Calculated volume per atom and density of crystals of space group I4mm

Included here are 11 crystals of space group I4mm, each with its volume per atom and density. The calculations were carried out in the unnamed code at the PBE level. PBE usually gives volumes slightly larger than measured, and so densities slightly too low.

```
crystal	volume per atom (Å³)	density (g/cm³)
BaCaTiO4	14.21	4.83
Rb2SnBrCl5	32.65	3.09
BaSrMoO4	15.02	6.08
ZrTi3NbN5	10.42	6.34
ZrTi3VN5	10.05	5.88
BaTi2PbO6	14.19	6.28
MgSn4Te4Se	30.88	5.85
Rb2HfI5Cl	44.34	4.24
Co3Ni2Cu2	11.19	8.93
MnFePd	13.08	9.19
ZrTi3TaN5	10.41	7.75
```

Sorting the table by density shows that the volume per atom is mostly smaller where the density is higher, though not in every case. MnFePd and ZrTi3VN5 go against this tendency. The density of MnFePd is higher (9.19 g/cm³ compared with 5.88 g/cm³), but its volume per atom, at 13.08 Å³, is larger than the 10.05 Å³ of ZrTi3VN5. Density is mean atomic mass over volume per atom, so the higher density of MnFePd comes from its heavier atoms (72.40 u, against 35.58 u for ZrTi3VN5), even though each atom has more room.